Below are 8 films that contain niobium. For each, the work function, mean nearest-neighbour distance and density of states near the Fermi level were calculated with r2SCAN, using the unnamed plane-wave code.

```
crystal           crystal structure                     film  work function (eV)  mean nearest-neighbour distance (Å)  DOS within 0.2 eV of the Fermi level (states/eV per atom)
Nb2Cu3O8(010)                   P-1                    9.6 Å                3.44                                1.859                                                      0.351
YNbBe2Si2(11-20)              P-3m1                    7.5 Å                4.18                                2.366                                                      0.483
NbSi2(11-20)                 P6_422                    8.7 Å                4.15                                2.545                                                      0.322
NbSiAs(100)                  P4/nmm                    5.2 Å                4.59                                2.577                                                      0.682
Ta5Nb3Pd(100)                     –  10 Å, Nb at the surface                3.61                                2.708                                                      1.044
Nb7Ru(100)                   I4/mmm                    9.1 Å                4.45                                2.712                                                      0.942
Nb8Au(100)                   I4/mmm                    9.7 Å                3.79                                2.752                                                      1.203
MgNbPt2(110)                 P4/mmm                    8.1 Å                4.51                                2.760                                                      0.708
```

At the top of the range lies MgNbPt2(110), with a mean nearest-neighbour distance of 2.760 Å. At the bottom lies Nb2Cu3O8(010), with 1.859 Å. Crystals with a larger mean nearest-neighbour distance tend to have a higher density of states near the Fermi level as well. The rule is not strict. Not every pair follows this. MgNbPt2(110) has a mean nearest-neighbour distance of 2.760 Å, and Ta5Nb3Pd(100) one of 2.708 Å. The density of states near the Fermi level of MgNbPt2(110) is lower, however, at 0.708 states/eV per atom compared with 1.044 states/eV per atom. A similar mean nearest-neighbour distance does not imply a similar density of states near the Fermi level. For NbSi2(11-20) the values are 2.545 Å and 0.322 states/eV per atom. For NbSiAs(100) they are 2.577 Å and 0.682 states/eV per atom.